For 9 crystals that contain nickel, the mean nearest-neighbour distance and density were calculated with PET-OMat-S+D3(BJ). The calculations were run in UPET 0.3.1, and the results are collected in the table below. The mean atomic mass is determined by the formula and does not depend on the calculations.

```
crystal                   mean atomic mass (u)  mean nearest-neighbour distance (Å)  density (g/cm³)
K2SrNiN6O12 (Fm-3)                          23                               1.5332              2.8
NiO2 (R-3m)                                 30                               1.8671              4.7
Rb2NiF6 (Fm-3m)                             38                               2.0693              3.8
KNiF3 (cubic perovskite)                    31                               2.1865              3.9
Cs4CdNi3F12 (R-3m)                          52                               2.2524              5.1
Ti2NiPtSi2 (Pmc2_1)                         68                               2.4021              8.3
Rb2Ni3S4 (Fmmm)                             53                               2.4532              4.1
K2NiCl4 (P4/mmm)                            40                               2.4832              2.4
Y2Ni2SiTe (R3m)                             75                               2.5875              6.5
```

The table shows a tendency for the mean nearest-neighbour distance to grow as the mean atomic mass grows. Ti2NiPtSi2 and K2NiCl4 run against this tendency. Ti2NiPtSi2 has the higher mean atomic mass (68 u against 40 u), yet its mean nearest-neighbour distance is smaller (2.4021 Å against 2.4832 Å). The mean nearest-neighbour distance ranges from 1.5332 Å for K2SrNiN6O12 to 2.5875 Å for Y2Ni2SiTe.